**Ionisation energy and minimum direct gap of films that contain silicon**

Table lists 16 films that contain silicon with ionisation energy and minimum direct gap, calculated with LDA in GPAW 26.7.0.

```
crystal          crystal structure                     film  ionisation energy (eV)  minimum direct gap (eV)
In2SiS(11-20)                  R3m                    8.5 Å                   5.032                     0.32
SiGe3(10-10)                P6_3mc         13.6 Å, H-capped                   4.447                     0.59
Ag2HgSiTe4(100)              I-42m                    9.3 Å                   5.347                     0.63
SiGeSnN4(010)               P2_1/m                    6.2 Å                   6.156                     0.69
SiSn(0001)                    R-3m          6.9 Å, H-capped                   4.804                     0.69
HfSiC2(11-20)                 P3m1                    6.7 Å                   4.060                     1.18
Si2Ge3Sn(11-20)               P3m1          6.0 Å, H-capped                   4.685                     1.48
Si6AsN5O3(110)                   –  14 Å, As at the surface                   5.675                     1.53
SiGeSn2(11-20)                 R3m          4.2 Å, H-capped                   5.106                     1.79
Si3N4(0001)                 P6_3/m                    7.2 Å                   5.979                     1.89
Si4SeO7(110)                     –  12 Å, Se at the surface                   6.758                     2.51
SnSiO4(100)                P-42_1m                    4.4 Å                   8.223                     2.68
Si3Ge(11-20)                  P3m1          3.8 Å, H-capped                   5.720                     3.01
SiC(10-10)                  P6_3mc          5.3 Å, H-capped                   5.260                     3.07
SiO2(001)                 P4_32_12                   12.0 Å                   8.155                     3.81
Sc2Si2O7(110)                 C2/m                   10.1 Å                   7.527                     4.37
```

In most rows a higher ionisation energy goes with a larger minimum direct gap. SiGeSnN4(010) vs SiC(10-10): the ionisation energy of SiGeSnN4(010) is higher (6.156 eV vs 5.260 eV), its minimum direct gap smaller (0.69 eV vs 3.07 eV). Contrary to the trend.

In2SiS(11-20) against HfSiC2(11-20) is a further case. The ionisation energy of In2SiS(11-20) is higher (5.032 eV against 4.060 eV), while its minimum direct gap, at 0.32 eV, is smaller than the 1.18 eV found for HfSiC2(11-20). 5 crystals contain oxygen. Their mean minimum direct gap is 2.98 eV, against 1.39 eV for the rest. Ag2HgSiTe4(100) and SiC(10-10) match closely in ionisation energy (5.347 eV vs 5.260 eV) while differing in minimum direct gap (0.63 eV vs 3.07 eV).